# Computed Young's modulus, elastic constant C12 and elastic constant C33 of crystals of space group P-3m1

The table lists Young's modulus, elastic constant C12 and elastic constant C33 for 13 crystals of space group P-3m1, calculated at the SevenNet-l3i5 level with SevenNet.

| crystal | Young's modulus (GPa) | C12 (GPa) | C33 (GPa) |
|---|---|---|---|
| Rb2ZnPtCl6 | 13 | 11.65 | 42.77 |
| Ag3Bi2SbSe6 | 42 | 48.37 | 64.34 |
| BaCa2F6 | 71 | 54.32 | 111.05 |
| CuPd5Sn6 | 40 | 96.27 | 124.18 |
| Mg6SeSO4 | 115 | 110.99 | 195.32 |
| Sr3ZrNb2O9 | 171 | 113.04 | 227.40 |
| Hf8Al4CN3 | 164 | 105.42 | 242.39 |
| Sr3ZrTi2O9 | 227 | 100.15 | 255.95 |
| Ti3Cr3Al2C4 | 203 | 139.49 | 269.37 |
| YScAl2O6 | 220 | 125.49 | 270.02 |
| Sr3HfTi2O9 | 239 | 100.08 | 273.82 |
| TaMoN2 | 213 | 231.46 | 468.94 |
| ZrVN2 | 271 | 208.64 | 652.99 |

Where the elastic constant C33 is higher, the Young's modulus is mostly higher too. The tendency does not hold for TaMoN2 and Sr3ZrTi2O9. With a higher elastic constant C33 (468.94 GPa against 255.95 GPa), TaMoN2 still has a lower Young's modulus (213 GPa against 227 GPa). The mean Young's modulus is 223 GPa for the 3 crystals that contain zirconium and 132 GPa for all others. The Young's modulus of ZrVN2, 271 GPa, is the highest Young's modulus listed, while that of Rb2ZnPtCl6, 13 GPa, is the lowest Young's modulus.